For 12 crystals that contain phosphorus, the table gives the Young's modulus, Debye temperature, density and Poisson's ratio that VASP yields at the PBEsol level.

<table>
<tr><th>crystal</th><th>structure</th><th>Young's modulus (GPa)</th><th>elastic Debye temperature (K)</th><th>density (g/cm³)</th><th>Poisson's ratio</th></tr>
<tr><td>FeP2</td><td>Pnnm</td><td>390.4</td><td>794.57</td><td>5.30</td><td>0.177</td></tr>
<tr><td>Ga5Sb3P2</td><td>R3m</td><td>91.1</td><td>300.76</td><td>5.14</td><td>0.249</td></tr>
<tr><td>Ga5InP6</td><td>Pmm2</td><td>121.8</td><td>403.76</td><td>4.30</td><td>0.251</td></tr>
<tr><td>Ga4Sb3P</td><td>P-43m</td><td>85.5</td><td>281.22</td><td>5.34</td><td>0.253</td></tr>
<tr><td>AuP2</td><td>P2_1/c</td><td>90.9</td><td>270.06</td><td>7.77</td><td>0.257</td></tr>
<tr><td>Al3Ga2As3P2</td><td>Imm2</td><td>110.1</td><td>398.27</td><td>3.86</td><td>0.262</td></tr>
<tr><td>GaInBP3</td><td>Imm2</td><td>132.9</td><td>436.63</td><td>4.32</td><td>0.266</td></tr>
<tr><td>Al8Sb4As3P</td><td>I-4m2</td><td>85.9</td><td>331.52</td><td>3.88</td><td>0.273</td></tr>
<tr><td>Ga2In3As2P3</td><td>R3m</td><td>87.7</td><td>300.83</td><td>4.96</td><td>0.280</td></tr>
<tr><td>Y2VPO8</td><td>I-4m2</td><td>148.6</td><td>519.97</td><td>4.28</td><td>0.324</td></tr>
<tr><td>In3SbPN</td><td>P3m1</td><td>59.1</td><td>224.74</td><td>5.79</td><td>0.342</td></tr>
<tr><td>InPt5P</td><td>P4/mmm</td><td>187.8</td><td>269.29</td><td>17.12</td><td>0.367</td></tr>
</table>

The density reaches its maximum for InPt5P (17.12 g/cm³) and its minimum for Al3Ga2As3P2 (3.86 g/cm³). Crystals with a higher Debye temperature mostly have a lower density. One exception involves FeP2 and Al8Sb4As3P. The Debye temperature of FeP2 is higher (794.57 K against 331.52 K), but its density is higher (5.30 g/cm³ against 3.88 g/cm³). The Debye temperature barely separates AuP2 (270.06 K) from InPt5P (269.29 K), yet their density differs clearly, at 7.77 g/cm³ and 17.12 g/cm³.